The table lists band gap and volume per atom for 7 crystals of space group P2_1/c. All values were calculated at the LDA level with VASP.

```
crystal	band gap (eV)	volume per atom (Å³)
HfS2	0.5	19.0
SnAs2O7	2.0	12.8
HfTiO4	2.1	11.1
Ca2ZnWO6	3.0	11.2
HfO2	3.9	11.0
HfSe2	0.3	21.7
Ca2HfSnO6	4.5	12.1
```

Crystals with a larger band gap tend to have a smaller volume per atom. One exception: band gap is 4.5 eV for Ca2HfSnO6 and 2.1 eV for HfTiO4, while volume per atom is 12.1 Å³ for Ca2HfSnO6 and 11.1 Å³ for HfTiO4, so the volume per atom of Ca2HfSnO6 is larger despite its larger band gap. Series with one element changing down a group: HfO2 3.9 eV, HfS2 0.5 eV, HfSe2 0.3 eV. Band gap falls monotonically. Among the crystals listed, band gap is largest for Ca2HfSnO6 and smallest for HfSe2, with 4.5 eV and 0.3 eV respectively.